### Results for crystals that contain germanium: elastic constant C12, elastic constant C13 and volume per atom

The table lists the calculated elastic constant C12, elastic constant C13 and volume per atom of 12 crystals that contain germanium. All values were obtained with PET-OMat-S in UPET.

| crystal | structure | C12 (GPa) | C13 (GPa) | volume per atom (Å³) |
|---|---|---|---|---|
| LaCeFe2Ge2 | P4mm | 45.64 | 39.5 | 20.1 |
| LaCoCuGe2 | I-4m2 | 55.05 | 73.0 | 17.9 |
| NaPtGe3 | I4mm | 55.22 | 64.0 | 20.5 |
| GeSnTeS | P4/mmm | 59.62 | 15.6 | 26.9 |
| NbNiGe | P6_3mc | 125.94 | 118.7 | 14.7 |
| Ni3Mo3SiGe2 | P-6 | 130.99 | 171.3 | 13.4 |
| ZnGeO3 | R-3 | 140.20 | 81.4 | 10.3 |
| Pd3Ge2 | P-6m2 | 151.69 | 104.4 | 16.9 |
| Ir3Mo3SiGe2 | P-6 | 182.23 | 173.9 | 15.0 |
| Fe6Si3GeSn2 | P-6m2 | 200.87 | 48.8 | 14.5 |
| Co6Pt2SiGe3 | P3m1 | 210.23 | 119.4 | 12.7 |
| Ni2Pd2SiGe | P-6m2 | 369.50 | 100.8 | 13.3 |

Where the volume per atom is larger, the elastic constant C12 is mostly lower. An exception to this trend is Ir3Mo3SiGe2: its volume per atom is larger than that of Ni3Mo3SiGe2 (15.0 Å³ vs 13.4 Å³), yet its elastic constant C12 is higher (182.23 GPa vs 130.99 GPa).